Below are the band gap and formation energy of 17 crystals that contain calcium. None of these numbers are measured. They come from PBE calculations done in Quantum ESPRESSO. The mean atomic mass in the table is not a calculated result. It follows directly from the formula.

| crystal | band gap (eV) | formation energy (eV/atom) | mean atomic mass (u) |
|---|---|---|---|
| SrCa2Zr3O9 (P4/mmm) | 3.3 | -3.1281 | 39 |
| SrCaTa2O6 (I-42m) | 0.0 | -2.8198 | 59 |
| SrCaBrCl3 (R3m) | 4.8 | -2.3720 | 52 |
| Ba7CaSn8O24 (Pm-3m) | 0.5 | -2.1432 | 58 |
| CaZn5O6 (Cm) | 1.2 | -1.6287 | 39 |
| CaIrO3 (I4/mcm) | 0.0 | -1.5575 | 56 |
| Ba3CaP2O (P4/mmm) | 0.0 | -1.2518 | 76 |
| CaCuSO (Pmmm) | 0.0 | -1.1860 | 38 |
| CaZrAu2Se4 (I-4m2) | 0.0 | -0.7805 | 105 |
| CaLiZr2Pt12 (I4/mmm) | 0.0 | -0.7710 | 161 |
| Ca2GeSn (Amm2) | 0.0 | -0.6388 | 68 |
| CaHgP (P-62m) | 0.0 | -0.5558 | 91 |
| CaMgSi (Pnma) | 0.0 | -0.4418 | 31 |
| CaCo2CO (Fmmm) | 0.0 | -0.3908 | 37 |
| CaSi2 (CdI2 type) | 0.0 | -0.3687 | 32 |
| CaSi2 (I4_1/amd) | 0.0 | -0.3647 | 32 |
| Ca2Sn3Pb3 (P-4m2) | 0.0 | -0.3558 | 132 |

Crystals with a higher formation energy tend to have a smaller band gap, though this is a tendency rather than a strict rule. CaZn5O6 goes against this. Its formation energy is higher than that of SrCaTa2O6 (-1.6287 eV/atom against -2.8198 eV/atom), yet its band gap is larger (1.2 eV against 0.0 eV). Looking at the formation energy, the range runs from -3.1281 eV/atom for SrCa2Zr3O9 up to -0.3558 eV/atom for Ca2Sn3Pb3. Among the crystals, 3 contain strontium. Their average formation energy is -2.7733 eV/atom, against -0.8882 eV/atom for the rest of the table. Keep in mind that PBE usually gives band gaps smaller than measured values.